## Crystals that contain silver compared by volume per atom and density

The table lists the volume per atom and density of 15 crystals that contain silver, calculated with PBE in VASP. Mean atomic masses come from the chemical formulas, not from the calculations.

```
crystal,mean atomic mass (u),volume per atom (Å³),density (g/cm³)
AgCl (wurtzite),72,27.74,4.3
Rb2Ag3 (P-62m),99,50.38,3.3
ZrAgW (P4/mmm),128,25.72,8.2
AgSi2 (P4/mmm),55,24.90,3.6
TaAgS2 (P-4m2),88,21.31,6.9
LuTa2Ag (P4/nmm),161,20.49,13.1
InAg (CsCl type),111,21.65,8.5
AgPdCl3 (P4mm),64,25.80,4.1
Ag3F (Fm-3m),86,16.51,8.6
Ta3Ag (P6_3/mmc),163,18.11,14.9
Ag2B3 (R-3m),50,11.58,7.1
InAg2 (C2/m),110,20.16,9.1
Ag3Sb2 (R-3m),113,24.71,7.6
AgCl (Cmcm),72,21.37,5.6
BaAgF3 (cubic perovskite),60,19.08,5.3
```

In this set, the density is highest for Ta3Ag (14.9 g/cm³) and lowest for Rb2Ag3 (3.3 g/cm³). As the mean atomic mass rises, the density mostly rises too, though not in every case.

Compare Rb2Ag3 and Ag2B3: Rb2Ag3 has the higher mean atomic mass, 99 u against 50 u, yet its density of 3.3 g/cm³ is lower than the 7.1 g/cm³ found for Ag2B3. For Rb2Ag3 the heavier atoms are outweighed by a larger volume per atom, 50.38 Å³ against 11.58 Å³ for Ag2B3, so Rb2Ag3 ends up the less dense of the two. Taken as a group, the 3 crystals that contain tantalum have a mean density of 11.6 g/cm³, while the others have one of 6.3 g/cm³.